The table below lists the band gaps of 12 crystals that contain tungsten, calculated with HSE06 in VASP. All structures used here had first been relaxed with LDA. Unlike the other columns, the mean atomic mass comes from the formula alone and not from the calculations.

```
crystal            mean atomic mass (u)  band gap (eV)
Ca2ZnWO6 (P2_1/c)                  42.5           4.43
SrCaZnWO6 (Pc)                     47.3           4.39
Sr2ZnWO6 (P2_1/c)                  52.0           4.33
W3MoO12 (I4mm)                     52.5           1.33
WO3 (ReO3 type)                    58.0           1.55
WSb2O6 (Aea2)                      58.2           1.91
Rb4WSeO6 (P3)                      58.4           3.85
Cs2Rb2WSeO6 (P3)                   66.3           3.63
WS3 (ReO3 type)                    70.0           0.00
Cs4WSeO6 (P3)                      74.2           3.70
W2MoSi3Ge3 (C2)                    85.1           0.24
WSe3 (ReO3 type)                  105.2           0.00
```

Taken as a whole, the table shows a tendency for the band gap to be smaller in crystals whose mean atomic mass is higher. Not every pair follows the pattern. For Cs4WSeO6 and W3MoO12, the mean atomic masses are 74.2 u and 52.5 u, so Cs4WSeO6 has the higher mean atomic mass, yet the band gaps are 3.70 eV and 1.33 eV, and the band gap of Cs4WSeO6 is the larger one. Likewise, Rb4WSeO6 has a higher mean atomic mass than WO3 (58.4 u and 58.0 u), and yet the band gap of Rb4WSeO6, 3.85 eV, is larger than that of WO3, 1.55 eV. Calculations of this kind do not show whether all of these crystals can be made, and some of them exist only on paper.